### Crystals of space group P2_1/m: volume per atom, density and formation energy

Below are the volume per atom, density and formation energy of 11 crystals of space group P2_1/m. All values come from calculations with LDA in VASP.

| crystal | volume per atom (Å³) | density (g/cm³) | formation energy (eV/atom) |
|---|---|---|---|
| Co3NiSi2 | 10.11 | 7.98 | -0.60 |
| YSc2N3 | 11.94 | 5.12 | -2.20 |
| Zn2Co4AgAu | 12.32 | 11.31 | 0.19 |
| Ni4SiGe3 | 12.49 | 7.99 | -0.44 |
| Al4CoNi3Si4 | 13.47 | 4.68 | -0.52 |
| TiTaSi4 | 14.08 | 6.70 | -0.52 |
| Hf2GeN4 | 14.19 | 8.12 | -1.29 |
| HfTi3Si4 | 14.80 | 6.09 | -0.85 |
| CuAg2Sn | 16.24 | 10.18 | 0.01 |
| ThS3 | 24.22 | 5.63 | -1.65 |
| In2TeS | 26.63 | 6.07 | -0.35 |

At 26.63 Å³, the volume per atom of In2TeS is the largest in the set. That of Co3NiSi2, 10.11 Å³, is the smallest. The volume per atom gives no clear indication of the density here. Density is the mean atomic mass divided by the volume per atom. With the mass in u and the volume in Å³, multiplying by 1.6605 gives g/cm³. Of the entries, 3 contain cobalt, and their mean volume per atom is 11.97 Å³, compared with 16.82 Å³ for the remaining crystals.

With LDA, calculated volumes tend to be slightly too small, so the densities come out slightly too high.